# Density of states near the Fermi level and lattice parameter a of crystals with the Heusler structure that contain antimony: calculated values

For 6 crystals with the Heusler structure that contain antimony, the density of states near the Fermi level and lattice parameter a were computed with r2SCAN in VASP 6.6.1, and the results appear in the table.

| crystal | DOS within 0.2 eV of the Fermi level (states/eV per atom) | a (Å) |
|---|---|---|
| MnNi2Sb | 0.49 | 6.0308 |
| KAg2Sb | 0.11 | 7.2297 |
| MnPt2Sb | 0.45 | 6.4829 |
| HgPd2Sb | 0.37 | 6.6395 |
| MgNi2Sb | 0.40 | 6.1102 |
| FeNi2Sb | 0.62 | 5.9752 |

Among these crystals, FeNi2Sb had the highest density of states near the Fermi level, at 0.62 states/eV per atom, and KAg2Sb the lowest, at 0.11 states/eV per atom. Crystals with a larger lattice parameter a mostly had a lower density of states near the Fermi level. Not every pair followed this tendency. MnPt2Sb had the larger lattice parameter a (6.4829 Å against 6.1102 Å for MgNi2Sb), yet its density of states near the Fermi level was higher: 0.45 states/eV per atom against 0.40 states/eV per atom. Averaged over the 3 crystals that contain nickel, the density of states near the Fermi level came to 0.50 states/eV per atom. For the others it was 0.31 states/eV per atom.